Using VASP with r2SCAN, I obtained the density of states near the Fermi level, mean nearest-neighbour distance, work function and surface energy of 6 films with (110) faces that contain rhodium, listed in the table below.

<table>
<tr><th>crystal</th><th>crystal structure</th><th>film</th><th>DOS within 0.2 eV of the Fermi level (states/eV per atom)</th><th>mean nearest-neighbour distance (Å)</th><th>work function (eV)</th><th>surface energy (J/m²)</th></tr>
<tr><td>Al2RhIr(110)</td><td>P4/mmm</td><td>8.4 Å</td><td>0.41</td><td>2.537</td><td>5.02</td><td>2.10</td></tr>
<tr><td>LiRh2As(110)</td><td>Heusler</td><td>10.3 Å</td><td>0.42</td><td>2.502</td><td>4.04</td><td>1.02</td></tr>
<tr><td>NbRh(110)</td><td>P4/mmm</td><td>8.0 Å</td><td>1.12</td><td>2.732</td><td>4.38</td><td>2.66</td></tr>
<tr><td>RhO2(110)</td><td>rutile</td><td>9.5 Å</td><td>0.76</td><td>1.939</td><td>6.65</td><td>1.49</td></tr>
<tr><td>Al2NiRh(110)</td><td>P4/mmm</td><td>6.2 Å</td><td>0.45</td><td>2.478</td><td>4.82</td><td>1.82</td></tr>
<tr><td>Al3NiPtRh(110)</td><td>P4mm</td><td>6.2 Å</td><td>0.45</td><td>2.507</td><td>4.89</td><td>1.64</td></tr>
</table>

The density of states near the Fermi level ranges from 0.41 states/eV per atom for Al2RhIr(110) to 1.12 states/eV per atom for NbRh(110). The surface energy and the density of states near the Fermi level do not appear to be related in any clear way here.